# Crystals that contain silicon and their calculated Poisson's ratio, elastic constant C13 and formation energy

Gathered in the table are 12 crystals that contain silicon, together with their Poisson's ratio, elastic constant C13 and formation energy as calculated with MACE using MACE-MPA-0.

| crystal | structure | Poisson's ratio | C13 (GPa) | formation energy (eV/atom) |
|---|---|---|---|---|
| LaTaSi2O8 | I-4 | 0.393 | 120.9 | −2.998 |
| TiNiSi | P-62m | 0.296 | 144.4 | −0.799 |
| Pd6Si2Ge | P-6 | 0.362 | 142.4 | −0.654 |
| ZrNiSi2 | P4/mmm | 0.336 | 129.8 | −0.481 |
| NiIrSi4 | R-3m | 0.397 | 147.8 | −0.425 |
| TiTa2SiC2 | I4mm | 0.318 | 105.2 | −0.421 |
| HfTaSi2 | R-3m | 0.268 | 100.4 | −0.357 |
| ZrTaSiC | P4/mmm | 0.257 | 56.3 | −0.242 |
| SiGe | wurtzite | 0.249 | 35.4 | 0.025 |
| Si4Ge7Sn3 | R3m | 0.308 | 41.0 | 0.079 |
| Si9Sn2C | P3 | 0.285 | 30.8 | 0.163 |
| Si6SnC | P-42m | 0.342 | 58.8 | 0.245 |

Of the crystals in the table, NiIrSi4 has the highest Poisson's ratio, at 0.397, while SiGe has the lowest, at 0.249. Taken together, the entries show the elastic constant C13 growing with the Poisson's ratio in most cases, so that a higher Poisson's ratio mostly goes with a higher elastic constant C13. One departure from the trend concerns Si6SnC and TiNiSi. Although the Poisson's ratio of Si6SnC is higher, at 0.342 compared with 0.296, its elastic constant C13 is lower, 58.8 GPa against 144.4 GPa. Likewise, Si4Ge7Sn3 has a higher Poisson's ratio than HfTaSi2, with 0.308 against 0.268, but its elastic constant C13 of 41.0 GPa is nonetheless lower than that of HfTaSi2, which is 100.4 GPa.